# Aluminium-doped crystals: distance to the site's neighbours, change in volume per atom and substitution energy

This table holds calculated values of distance to the site's neighbours, change in volume per atom and substitution energy for 10 aluminium-doped crystals. The calculations used PBE and were run in VASP 6.6.1.

| crystal | crystal structure | defect | mean distance to neighbours (Å) | change in volume (%) | substitution energy (eV) |
|---|---|---|---|---|---|
| SiO2 | I-42d | Al-doped, +1% biaxial strain in the (001) plane, cell of 24 atoms | 1.74 | 3.18 | 2.39 |
| ScTi3N4 | Pm-3m | Al-doped, cell of 32 atoms | 2.09 | -0.48 | 1.75 |
| V3Co | Pm-3n | Al-doped, cell of 32 atoms | 2.64 | 1.16 | 0.37 |
| VZn3 | Cu3Au type | Al-doped, cell of 32 atoms | 2.71 | 0.04 | -0.54 |
| ZnHgTeS | Pmm2 | Al-doped, cell of 32 atoms | 2.49 | 0.99 | 0.06 |
| SiC | wurtzite | Al-doped, cell of 36 atoms | 1.99 | 0.92 | 1.56 |
| Si5Pb | P3m1 | Al-doped, cell of 24 atoms | 2.42 | -2.52 | -1.24 |
| Si3Ge | R3m | Al-doped, cell of 28 atoms | 2.44 | 0.52 | 0.83 |
| InN | wurtzite | Al-doped, cell of 36 atoms | 1.95 | -2.21 | -2.55 |
| Mg2SnPCl3 | P4/mmm | Al-doped, cell of 28 atoms | 2.55 | -3.78 | -0.87 |

In most pairs of crystals, the one with the larger change in volume per atom also has the higher substitution energy. Al-doped ZnHgTeS and Al-doped ScTi3N4 go against this tendency. Al-doped ZnHgTeS has the larger change in volume per atom (0.99 % against -0.48 %), yet its substitution energy, 0.06 eV, is lower than that of Al-doped ScTi3N4, 1.75 eV. The change in volume per atom is largest for Al-doped SiO2 at 3.18 % and smallest for Al-doped Mg2SnPCl3 at -3.78 %.